Below are 12 crystals that contain fluorine. For each, shear modulus, volume per atom, longitudinal speed of sound and transverse speed of sound were computed with PET-MAD-S 1.6+D3(BJ) in UPET 0.3.1.

```
crystal	shear modulus (GPa)	volume per atom (Å³)	longitudinal speed of sound (km/s)	transverse speed of sound (km/s)
Cs7KF8 (Fm-3m)	12.22	25.781	3.1	1.645
BaLiTeF (P4/nmm)	25.63	24.220	3.9	2.267
Cs3Cd2PbF9 (P-3m1)	23.53	19.043	3.9	2.010
Ba3SrF8 (Pm-3m)	30.44	18.681	4.7	2.511
CsRbSnF6 (P3m1)	15.21	17.701	3.2	1.799
YSc2F9 (P-3m1)	36.81	17.607	7.1	3.659
RbCaF3 (cubic perovskite)	27.42	17.394	5.1	2.805
RbYF4 (R-3m)	27.99	16.739	4.8	2.600
NaCdF3 (cubic perovskite)	22.09	16.230	5.0	2.369
Li2LuYF8 (I-4)	35.09	11.524	5.1	2.608
Al4N3F3 (C2)	92.44	9.587	8.7	5.078
NaLi2F3 (Immm)	41.41	9.342	6.6	3.859
```

No crystal in the table exceeds Al4N3F3 in shear modulus, at 92.44 GPa. None falls below Cs7KF8, at 12.22 GPa. Where the shear modulus is higher, the transverse speed of sound is mostly higher too.

Exceptions exist. Take Ba3SrF8: its shear modulus, 30.44 GPa, is higher than that of RbCaF3, 27.42 GPa. Yet its transverse speed of sound, 2.511 km/s, is lower than that of RbCaF3, 2.805 km/s. The mean shear modulus is 16.99 GPa for the 3 crystals that contain caesium, and 37.70 GPa for the rest.